For 9 crystals of three elements, we calculated maximum zone-centre phonon frequency without LO shift and mean nearest-neighbour distance with PBE as implemented in VASP, and the results are collected below.

| crystal | structure | max. phonon at Γ, no LO shift (cm⁻¹) | mean nearest-neighbour distance (Å) |
|---|---|---|---|
| Ag2BrCl | R-3m | 149.2 | 2.8452 |
| GeSn2S3 | P-3m1 | 230.5 | 2.8352 |
| Ga2AuPd | Heusler | 136.0 | 2.7637 |
| NiCu2Ag | F-43m | 216.6 | 2.5779 |
| ZnCd3S4 | P3m1 | 308.9 | 2.4874 |
| CaMgF4 | P4/mmm | 426.3 | 2.2450 |
| K2PdC2 | P-3m1 | 1815.6 | 2.1275 |
| TaAlO4 | P-4m2 | 748.2 | 1.9192 |
| HfGeO4 | P2_1/m | 852.6 | 1.8733 |

Of all entries, K2PdC2 has the highest maximum zone-centre phonon frequency without LO shift, at 1815.6 cm⁻¹, and Ga2AuPd the lowest, at 136.0 cm⁻¹. For most of these crystals, a larger mean nearest-neighbour distance goes along with a lower maximum zone-centre phonon frequency without LO shift. The tendency does not hold for Ag2BrCl compared with Ga2AuPd. Although the mean nearest-neighbour distance of Ag2BrCl is larger, at 2.8452 Å against 2.7637 Å, its maximum zone-centre phonon frequency without LO shift of 149.2 cm⁻¹ is higher than the 136.0 cm⁻¹ of Ga2AuPd.